For 6 crystals that contain silver, we calculated the Fermi velocity and volume per atom. The calculations used PW91 and were carried out in Quantum ESPRESSO. The mean atomic mass needs no simulation. Each formula determines it.

| crystal | structure | mean Fermi velocity (×10⁵ m/s) | mean atomic mass (u) | volume per atom (Å³) |
|---|---|---|---|---|
| MgAg | CsCl type | 12.7 | 66.1 | 18.5 |
| LiAg2Ge | Heusler | 9.9 | 73.8 | 16.7 |
| ScAg | CsCl type | 4.4 | 76.4 | 20.2 |
| ZnAg2Ge | Heusler | 10.1 | 88.4 | 17.6 |
| CdAg2Ge | Heusler | 9.6 | 100.2 | 19.2 |
| CdAg | CsCl type | 15.6 | 110.1 | 19.3 |

There is no clear link between the Fermi velocity and the volume per atom in these crystals. At the top of the Fermi velocity scale sits CdAg, with 15.6 ×10⁵ m/s. At the bottom sits ScAg, with 4.4 ×10⁵ m/s. PW91 usually gives volumes slightly larger than measured ones. Its densities therefore come out slightly too low.